For 9 crystals of space group R3m, we calculated the formation energy, Young's modulus and lattice parameter a with vdW-DF-cx in SIESTA 5.4.2, and the results are gathered in the table below.

```
crystal,formation energy (eV/atom),Young's modulus (GPa),a (Å)
WS2,-1.0311,111.5,3.1668
MgHgS2,-0.9589,36.8,4.1471
MgZn4Se2S3,-0.8703,62.5,3.9616
Mg2PBr,-0.8449,26.8,4.3108
Al2PN,-0.7821,125.0,3.4812
Mg2PI,-0.7482,23.0,4.3512
GaInS2,-0.6841,48.3,3.7430
InSe,-0.5008,37.3,4.0580
Hg2PI,-0.2067,18.6,4.3737
```

The highest Young's modulus in the table belongs to Al2PN (125.0 GPa). The lowest Young's modulus belongs to Hg2PI (18.6 GPa). There is a general tendency for the Young's modulus to be lower in crystals whose lattice parameter a is larger. Compare MgZn4Se2S3 with GaInS2. Although the lattice parameter a of MgZn4Se2S3 (3.9616 Å) is larger than that of GaInS2 (3.7430 Å), the Young's modulus of MgZn4Se2S3 (62.5 GPa) is higher than that of GaInS2 (48.3 GPa).